Listed below are 10 point defects in crystals that contain aluminium with their maximum gap near the Fermi level and distance to the site's neighbours, each worked out in Quantum ESPRESSO with PBE.

| crystal | crystal structure | defect | max. gap near the Fermi level (eV) | mean distance to neighbours (Å) |
|---|---|---|---|---|
| AlAs | zinc blende | Si-doped, cell of 32 atoms | 1.32 | 2.4559 |
| YAlO3 | R-3c | 8.33% N | 3.68 | 1.9430 |
| Sc3AlN4 | R-3m | 16.7% Cd | 0.58 | 2.4174 |
| ScAlN2 | C2/m | 25% Cd, +1% biaxial strain in the (11-20) plane | 0.91 | 2.2592 |
| Al2AsP | R3m | Ga-doped, cell of 32 atoms | 1.33 | 2.4661 |
| AlB2SbP2 | P3m1 | Ge-doped, cell of 24 atoms | 0.30 | 2.1134 |
| Al2HgS4 | spinel | 25% Co | 0.68 | 2.3319 |
| AlGa2AsP2 | Imm2 | N-doped, cell of 30 atoms | 1.02 | 2.0420 |
| AlGa4InN6 | P3m1 | C-doped, cell of 48 atoms | 0.97 | 1.9813 |
| LiAlO2 | R-3m | 25% Cd, +1% biaxial strain in the (0001) plane | 4.00 | 2.1196 |

For these crystals, the distance to the site's neighbours and the maximum gap near the Fermi level appear to vary independently of each other. Of all the crystals in the table, LiAlO2 with 25% Cd has the largest maximum gap near the Fermi level at 4.00 eV, while Ge-doped AlB2SbP2 has the smallest maximum gap near the Fermi level at 0.30 eV.